For 8 crystals that contain phosphorus we compute the band gaps with PBE+D3 in CP2K. The table gives the values. The crystal structures stem from an earlier relaxation with PBEsol. We compute the mean atomic mass from the formula rather than from the simulations.

```
crystal	structure	mean atomic mass (u)	band gap (eV)
Al2GaInAsP3	Pm	50.8	1.226
Al5SbAs3P	R3m	51.2	0.492
Cd3AuP6	P-1	72.0	0.000
Al4GaInP6	C222	39.9	1.662
Al2Ga3P5	R3m	41.8	1.573
Cd2P3	C2/m	63.5	0.000
Al4SbAs2P	Pmm2	51.3	0.948
Al2In2AsP3	Pm	56.4	1.056
```

Al2GaInAsP3 and Al5SbAs3P have nearly the same mean atomic mass (50.8 u and 51.2 u), but clearly different values of the band gap (1.226 eV and 0.492 eV). The table shows a tendency for the band gap to decrease as the mean atomic mass increases. A case that does not fit is the comparison of Al2In2AsP3 (mean atomic mass 56.4 u, band gap 1.056 eV) with Al5SbAs3P (mean atomic mass 51.2 u, band gap 0.492 eV), where the higher mean atomic mass is accompanied by a larger band gap. Averaging over the 3 crystals that contain gallium, we obtain a band gap of 1.487 eV. The remaining crystals average 0.499 eV.